**Minimum direct gap, volume per atom and density of crystals of four elements, calculated values**

This entry collects the minimum direct gap, volume per atom and density of 14 crystals of four elements. The values are results of rev-vdW-DF2 calculations performed with VASP 6.6.1. The mean atomic mass given in the table is determined by the composition alone and does not derive from the calculations.

```
crystal            minimum direct gap (eV)  volume per atom (Å³)  mean atomic mass (u)  density (g/cm³)
Mo2TeSeS2 (P3m1)                      1.20                  20.2                  77.1              6.3
YbGePI (R3m)                          1.37                  26.6                 100.9              6.3
ZnGe2Sn3O6 (P4mm)                     1.29                  16.5                  55.2              5.5
Sb4Te4SeS (Cm)                        0.29                  30.1                 110.8              6.1
MgSi2GeO6 (R3)                        3.40                  11.7                  24.9              3.5
AlIn2B3N6 (P-6)                       2.00                  12.8                  31.1              4.0
HfSn2Se3S3 (P3m1)                     0.87                  24.1                  83.2              5.7
Ge2Sb4Te7Se (Cm)                      0.27                  30.5                 114.6              6.2
VReW2S8 (Imm2)                        1.09                  17.6                  71.8              6.8
HfPbSO2 (P4/mmm)                      1.52                  17.4                  89.9              8.6
Mn2P2Se3S3 (Cm)                       0.81                  21.6                  50.5              3.9
ZnSnPb2O4 (I4mm)                      1.24                  18.8                  82.8              7.3
TiSn4Se2S8 (P3m1)                     0.22                  22.9                  62.5              4.5
TiAs2O6F2 (P-3m1)                     2.32                  14.2                  30.2              3.5
```

- Of the crystals in the table, MgSi2GeO6 has the largest minimum direct gap, at 3.40 eV, and TiSn4Se2S8 the smallest, at 0.22 eV.
- The volume per atom generally decreases as the minimum direct gap increases. Where the minimum direct gap is larger, the volume per atom is for the most part smaller.
- Compare YbGePI and VReW2S8: the minimum direct gap is larger for YbGePI (1.37 eV against 1.09 eV), whereas the volume per atom of YbGePI is larger (26.6 Å³ against 17.6 Å³). This does not follow the tendency.
- Taking separately the 6 crystals that contain selenium, one obtains a mean minimum direct gap of 0.61 eV. The remaining crystals give 1.78 eV.